**Crystals of space group P6_3mc with their computed minimum direct gaps**

Listed are 8 crystals of space group P6_3mc together with their minimum direct gaps. The numbers come from calculations with r2SCAN, run in GPAW. The crystal structures were relaxed beforehand with PBEsol, a different method from the one used for the values here. The mean atomic mass is not a calculated result. It follows directly from the chemical formula.

```
crystal,mean atomic mass (u),minimum direct gap (eV)
MgS,28.2,4.2
VInC2,47.4,1.5
ZnS,48.7,2.8
BaNiO3,48.8,1.7
NaSnN,51.9,1.8
HfSiC2,57.6,1.4
MgHgSe2,95.7,0.7
HgCdSe2,117.7,0.2
```

Of all entries, MgS has the largest minimum direct gap (4.2 eV) and HgCdSe2 has the smallest minimum direct gap (0.2 eV). Crystals with a larger minimum direct gap tend to have a lower mean atomic mass, though the trend has exceptions. A case that breaks the pattern is NaSnN. Its minimum direct gap of 1.8 eV is larger than the 1.5 eV of VInC2, and yet its mean atomic mass, at 51.9 u, is higher than the 47.4 u of VInC2.